# Calculated Fermi velocity, lattice parameter c and mean nearest-neighbour distance across crystals of space group R3m that contain oxygen

We calculated the Fermi velocity, lattice parameter c and mean nearest-neighbour distance of 7 crystals of space group R3m that contain oxygen. The method was PBEsol, and the program was VASP. The results fill the table below.

\begin{tabular}{lrrr}
\hline
crystal & mean Fermi velocity (×10⁵ m/s) & c (Å) & mean nearest-neighbour distance (Å) \\
\hline
BaGeCO & 1.54 & 20.08 & 2.1463 \\
CaGeCO & 1.68 & 18.20 & 2.0370 \\
MnFeSO & 2.68 & 15.80 & 2.2027 \\
CdGeCO & 3.15 & 16.67 & 2.0118 \\
CoPdTeO & 3.22 & 21.54 & 2.0976 \\
HfPbO2 & 5.79 & 20.07 & 2.1116 \\
TiWCO & 6.13 & 16.09 & 2.0838 \\
\hline
\end{tabular}

There is no obvious pattern between the Fermi velocity and the mean nearest-neighbour distance in these data.